**Computed values of density and volume per atom for crystals that contain tungsten**

For 14 crystals that contain tungsten, the table gives the density and volume per atom as calculated with rev-vdW-DF2 in VASP. Mean atomic masses are given by the formula of each crystal and are not calculated results.

| crystal | density (g/cm³) | volume per atom (Å³) | mean atomic mass (u) |
|---|---|---|---|
| CrWO6 (P4/n) | 5.35 | 12.870 | 41.48 |
| WMoSb2I2 (P-6m2) | 8.83 | 24.363 | 129.52 |
| NbReW2S8 (Pmm2) | 6.91 | 18.092 | 75.27 |
| WMo3Te6S2 (P-6m2) | 7.73 | 23.296 | 108.45 |
| WSiC2O8 (P3) | 2.75 | 18.307 | 30.33 |
| WMo6C7 (P-6m2) | 9.68 | 10.335 | 60.26 |
| W3MoSe4S4 (Pmm2) | 7.86 | 19.215 | 90.97 |
| WMo3Te7S (Pm) | 7.81 | 24.745 | 116.41 |
| WPbSe2S2 (P3m1) | 7.55 | 22.467 | 102.18 |
| WMoTe3S (P-3m1) | 8.22 | 23.379 | 115.77 |
| W3MoTe6Se2 (Pmm2) | 8.95 | 24.287 | 130.92 |
| WS2 (R-3m) | 7.74 | 17.728 | 82.65 |
| WSe3 (P6/mmm) | 5.41 | 32.302 | 105.19 |
| NbW3Se3S5 (Pm) | 7.42 | 19.418 | 86.80 |

Crystals with a higher mean atomic mass tend to have a larger volume per atom as well, though not without exception. The tendency does not hold for W3MoTe6Se2 and WSe3. Although W3MoTe6Se2 has a higher mean atomic mass (130.92 u, compared with 105.19 u), its volume per atom is smaller: 24.287 Å³ against 32.302 Å³.